**On the band gaps of crystals that contain oxygen**

For 8 crystals that contain oxygen, the band gaps were computed with FLEUR MaX-R8.1 using LDA. The values are collected in the table below. The structures used here are those obtained from a preceding relaxation with PBE. The column for mean atomic mass stands apart from the others, being derived from the formula rather than calculated.

| crystal | band gap (eV) | mean atomic mass (u) |
|---|---|---|
| Mg3Zn5O8 (C2) | 1.6 | 33 |
| Mg2SnO4 (Pbam) | 2.6 | 33 |
| Sr2TaAlO6 (Fm-3m) | 3.5 | 48 |
| Sr2NbSbO6 (P4/mmm) | 0.0 | 49 |
| LaAl2BiO6 (I-42m) | 2.4 | 50 |
| In2CO (Imma) | 0.0 | 64 |
| Ba2SnPbO6 (P4/mmm) | 0.0 | 70 |
| Bi2TeO2 (I4/mmm) | 0.0 | 116 |

Crystals with a larger band gap tend to have a lower mean atomic mass. A comparison of Sr2TaAlO6 with Mg3Zn5O8 runs the other way. With 3.5 eV against 1.6 eV, the band gap of Sr2TaAlO6 is larger, while its mean atomic mass, 48 u against 33 u, is higher.